### A survey of formation energy and bulk modulus in crystals of space group R-3m

The table below lists the calculated formation energy and bulk modulus of 11 crystals of space group R-3m. All values were obtained with PET-MAD-S 1.6 in UPET 0.3.1.

| crystal | formation energy (eV/atom) | bulk modulus (GPa) |
|---|---|---|
| Na6ZnGa2 | -0.047 | 20.74 |
| KSn2As2 | -0.346 | 36.53 |
| ScGaSb2 | -0.365 | 63.40 |
| Pb5SeS4 | -0.702 | 54.54 |
| AlGaRh2 | -0.955 | 181.78 |
| ZrCdN2 | -0.966 | 180.81 |
| YScIn2N4 | -1.015 | 175.57 |
| Sc2GeTe | -1.197 | 62.36 |
| Sc4Te2Se | -1.198 | 69.00 |
| Y2Al5N7 | -1.405 | 214.50 |
| YSc4N5 | -2.146 | 181.41 |

The formation energy ranges from -2.146 eV/atom for YSc4N5 to -0.047 eV/atom for Na6ZnGa2. A higher formation energy usually goes along with a lower bulk modulus, although the pattern is not strict.

One departure from the rule concerns AlGaRh2 and Sc4Te2Se. Although AlGaRh2 has the higher formation energy (-0.955 eV/atom, compared with -1.198 eV/atom), its bulk modulus of 181.78 GPa is higher than the 69.00 GPa of Sc4Te2Se. Those 3 crystals that contain yttrium average -1.522 eV/atom in formation energy, while the remaining ones average -0.722 eV/atom.